**Computed maximum atomic orbital moment, density of states near the Fermi level and net spin moment per atom of selected crystals that contain germanium**

The table below gives the maximum atomic orbital moment, density of states near the Fermi level and net spin moment per atom of 6 crystals that contain germanium, calculated with PBEsol+SOC in VASP 6.6.1. Before these calculations, all structures were relaxed with r2SCAN. Mean atomic masses are derived from the formulas and are not outputs of the calculations.

```
crystal               max. orbital moment of an atom (μB)  DOS within 0.2 eV of the Fermi level (states/eV per atom)  mean atomic mass (u)  net moment per atom (μB)
Sc2Zn4FeGe2 (I4/mmm)                                0.069                                                      0.454                 61.39                     0.203
Ni2Ru2SiGe (P4mm)                                   0.047                                                      1.126                 70.04                     0.250
Co2ReGe (Heusler)                                   0.106                                                      1.663                 94.18                     0.757
MnCo2Ge (Heusler)                                   0.028                                                      0.316                 61.36                     1.249
Fe3Ge (P6_3/mmc)                                    0.056                                                      0.655                 60.04                     1.620
Mn3Ge (Cu3Au type)                                  0.016                                                      1.183                 59.36                     1.782
```

- On the whole, the net spin moment per atom and the mean atomic mass move in opposite directions: a larger net spin moment per atom mostly goes with a lower mean atomic mass.
- One exception is Co2ReGe. Its net spin moment per atom of 0.757 μB is larger than the 0.203 μB of Sc2Zn4FeGe2, but its mean atomic mass, 94.18 u, is higher than that of Sc2Zn4FeGe2, 61.39 u.
- Of all entries, Sc2Zn4FeGe2 shows the smallest net spin moment per atom, 0.203 μB, while Mn3Ge shows the largest, 1.782 μB.